### Maximum zone-centre phonon frequency without LO shift, mean nearest-neighbour distance and refractive index for crystals that contain lutetium

This page collects calculated maximum zone-centre phonon frequency without LO shift, mean nearest-neighbour distance and refractive index for 7 crystals that contain lutetium. The calculations used PBEsol as implemented in VASP 6.6.1.

| crystal | max. phonon at Γ, no LO shift (cm⁻¹) | mean nearest-neighbour distance (Å) | long-wavelength refractive index |
|---|---|---|---|
| LuAgS2 (R-3m) | 280.8 | 2.6895 | 2.90 |
| LuF3 (ReO3 type) | 434.0 | 2.1332 | 1.43 |
| LuYO3 (P-3m1) | 557.7 | 2.2254 | 2.11 |
| LuY2ScO6 (P-6m2) | 648.2 | 2.1301 | 2.06 |
| LuGaO3 (C2/m) | 701.6 | 1.9946 | 2.09 |
| Lu2Zr2O7 (Fd-3m) | 774.2 | 2.1129 | 2.22 |
| LuAlO3 (P6_3/mmc) | 827.6 | 1.9276 | 1.98 |

There is a general tendency for the maximum zone-centre phonon frequency without LO shift to be lower in crystals where the mean nearest-neighbour distance is larger. An exception appears with LuYO3, whose mean nearest-neighbour distance of 2.2254 Å exceeds that of LuF3 (2.1332 Å). Its maximum zone-centre phonon frequency without LO shift, 557.7 cm⁻¹, is nevertheless higher than that of LuF3, 434.0 cm⁻¹.

LuAgS2 has the largest mean nearest-neighbour distance, at 2.6895 Å. LuAlO3 has the smallest, at 1.9276 Å. The mean nearest-neighbour distance hardly separates LuF3 (2.1332 Å) from Lu2Zr2O7 (2.1129 Å). The maximum zone-centre phonon frequency without LO shift does, at 434.0 cm⁻¹ against 774.2 cm⁻¹.